## Crystals that contain scandium: calculated volumes per atom

For 11 crystals that contain scandium, the volumes per atom given below were computed with the chgnet package at the CHGNet 0.3.0 level. The mean atomic mass listed in the table is derived from the composition rather than from the calculations.

| crystal | mean atomic mass (u) | volume per atom (Å³) |
|---|---|---|
| LaScHf2O7 (C2) | 59 | 16.40 |
| ScS (rock salt) | 39 | 17.85 |
| LiSc (P4/nmm) | 26 | 21.97 |
| ScAlGaInO6 (R3) | 35 | 10.90 |
| Cs3ScV2O8 (P-3m1) | 48 | 18.83 |
| LaSc2BiO6 (R32) | 53 | 13.42 |
| Sc2TiBiO6 (R3) | 44 | 12.70 |
| La2ScAlO6 (R-3) | 45 | 12.33 |
| ScGa3 (Cu3Au type) | 64 | 17.58 |
| La2ScTiO6 (P4/mmm) | 47 | 13.03 |
| ScGa2InN4 (P3m1) | 44 | 13.48 |

The largest volume per atom in the table, 21.97 Å³, belongs to LiSc, and the smallest, 10.90 Å³, to ScAlGaInO6. Within this table, no clear relation between the volume per atom and the mean atomic mass is apparent. For the 7 entries that contain oxygen, the mean volume per atom amounts to 13.94 Å³, as against 17.72 Å³ for the rest.